Calculated distance to the site's neighbours and change in volume per atom of point defects in crystals that contain gallium

Calculated values (PBE, GPAW 26.7.0) of the distance to the site's neighbours and change in volume per atom for 8 point defects in crystals that contain gallium follow.

```
crystal	crystal structure	defect	mean distance to neighbours (Å)	change in volume (%)
AlGaBAs3	C222_1	Hg-doped, cell of 24 atoms	2.5800	6.481
LiGaTe2	R3m	25% Hg	2.8830	4.209
GaNi	CsCl type	In-doped, cell of 32 atoms	2.6361	1.672
GaCuSe2	I-42d	Ag-doped, cell of 32 atoms	2.6052	1.599
LiGa2Ru	Heusler	Ag-doped, cell of 32 atoms	2.7298	1.076
Al3Ga3As4P2	P3m1	11.1% Si	2.3741	-0.122
Ga3Te4	Fd-3m	8.33% Zn	2.6866	-0.832
AlGa2Sb3	P3m1	25% Zn	2.6595	-0.911
```

Here change in volume per atom and distance to the site's neighbours vary without a clear connection. Change in volume per atom ranges from −0.911 % for AlGa2Sb3 with 25% Zn to 6.481 % for Hg-doped AlGaBAs3.